# Crystals that contain titanium: computed Fermi velocity, maximum atomic spin moment and degree of spin polarisation near the Fermi level

We calculate the Fermi velocity, maximum atomic spin moment and degree of spin polarisation near the Fermi level of 11 crystals that contain titanium with r2SCAN, using GPAW, and collect the results in the table below. The crystal structures stem from an earlier relaxation with PBE. Unlike the other columns, the mean atomic mass results from the formula alone.

| crystal | structure | mean Fermi velocity (×10⁵ m/s) | mean atomic mass (u) | max. spin moment of an atom (μB) | degree of spin polarisation (%) |
|---|---|---|---|---|---|
| TiSi2 | fluorite | 5.15 | 34.7 | 0.47 | 29 |
| TiW | P4/mmm | 5.09 | 115.9 | 0.52 | 2 |
| TiCo | CsCl type | 4.21 | 53.4 | 1.36 | 66 |
| TiCoRuW | P4mm | 3.90 | 97.9 | 1.50 | 21 |
| TiAlCoMo | F-43m | 3.67 | 57.4 | 1.87 | 22 |
| TiFeP | half-Heusler | 3.64 | 44.9 | 1.36 | 87 |
| TiNbCoRu | P4mm | 3.58 | 75.2 | 1.62 | 31 |
| TiTaCoRu | P4mm | 3.53 | 97.2 | 1.61 | 47 |
| TiAg3 | Cu3Au type | 3.42 | 92.9 | 1.28 | 48 |
| TiCrS2 | P-3m1 | 3.11 | 41.0 | 3.31 | 2 |
| TiCrTe2 | P-3m1 | 2.63 | 88.8 | 3.51 | 41 |

In most cases a higher Fermi velocity comes with a smaller maximum atomic spin moment. A comparison of TiAlCoMo and TiAg3 runs against this tendency. TiAlCoMo has the higher Fermi velocity of the two (3.67 ×10⁵ m/s against 3.42 ×10⁵ m/s), while its maximum atomic spin moment (1.87 μB) is larger than that of TiAg3 (1.28 μB). The Fermi velocity spans from 2.63 ×10⁵ m/s for TiCrTe2 to 5.15 ×10⁵ m/s for TiSi2.